Each row of the table is one of 12 crystals of four elements, and the columns give its formation energy and maximum atomic spin moment. The numbers were calculated in VASP with PBE+U.

```
crystal       structure  formation energy (eV/atom)  max. spin moment of an atom (μB)
Mg3MnSi2O8       P2_1/c                      -3.063                               4.6
Li2EuSiO4        P3_121                      -3.014                               6.7
RbFeSi3O8            C2                      -2.871                               4.3
K3ZnFe2F9        P4/mmm                      -2.812                               3.8
CsTiV2O7           P2/c                      -2.642                               0.6
Sr6Cr5PtO18        P3m1                      -2.466                               2.8
CrIn2NiO6        P2_1/c                      -1.791                               2.2
Mn3FeCo2O8         R-3m                      -1.746                               4.3
NaNiTeO4           Imma                      -1.490                               1.8
GdCo5As2P          Cmcm                      -0.529                               6.9
Eu2Mn3Cu9As7         Pm                      -0.294                               6.7
EuMn6Fe6B6         R-3m                      -0.191                               6.7
```

Of the crystals listed, EuMn6Fe6B6 has the highest formation energy (-0.191 eV/atom) and Mg3MnSi2O8 the lowest (-3.063 eV/atom). We see no clear connection between the formation energy and the maximum atomic spin moment of these crystals. Of the crystals in the table, 3 contain silicon. Their formation energy averages -2.983 eV/atom, while the other crystals average -1.551 eV/atom.